## Minimum direct gap, energy above the bulk and effective hole mass for a set of sheets that contain sulfur

This entry records calculated minimum direct gap, energy above the bulk and effective hole mass for 6 sheets that contain sulfur. All values were obtained with rVV10 as implemented in VASP.

```json
[
  {"crystal": "HfS2", "form": "single layer", "minimum direct gap (eV)": 2.1, "energy above the bulk (J/m²)": 0.4, "hole mass (mₑ)": 0.262},
  {"crystal": "SnS2", "form": "single layer", "minimum direct gap (eV)": 1.7, "energy above the bulk (J/m²)": 0.4, "hole mass (mₑ)": 0.487},
  {"crystal": "Ge2SeS", "form": "3 layers", "minimum direct gap (eV)": 1.1, "energy above the bulk (J/m²)": 0.5, "hole mass (mₑ)": 0.583},
  {"crystal": "Th2SeS5", "form": "single layer", "minimum direct gap (eV)": 2.0, "energy above the bulk (J/m²)": 0.3, "hole mass (mₑ)": 0.736},
  {"crystal": "MoTeS", "form": "3 layers", "minimum direct gap (eV)": 0.6, "energy above the bulk (J/m²)": 0.5, "hole mass (mₑ)": 2.070},
  {"crystal": "InS", "form": "2 layers", "minimum direct gap (eV)": 1.1, "energy above the bulk (J/m²)": 0.3, "hole mass (mₑ)": 2.758}
]
```

The largest effective hole mass in the table belongs to InS, at 2.758 mₑ. The smallest belongs to HfS2, at 0.262 mₑ. There is a general tendency for the minimum direct gap to be smaller in crystals whose effective hole mass is larger. Comparing Th2SeS5 with SnS2 gives a counterexample. The effective hole mass is larger for Th2SeS5 (0.736 mₑ against 0.487 mₑ), while the minimum direct gap is larger (2.0 eV against 1.7 eV).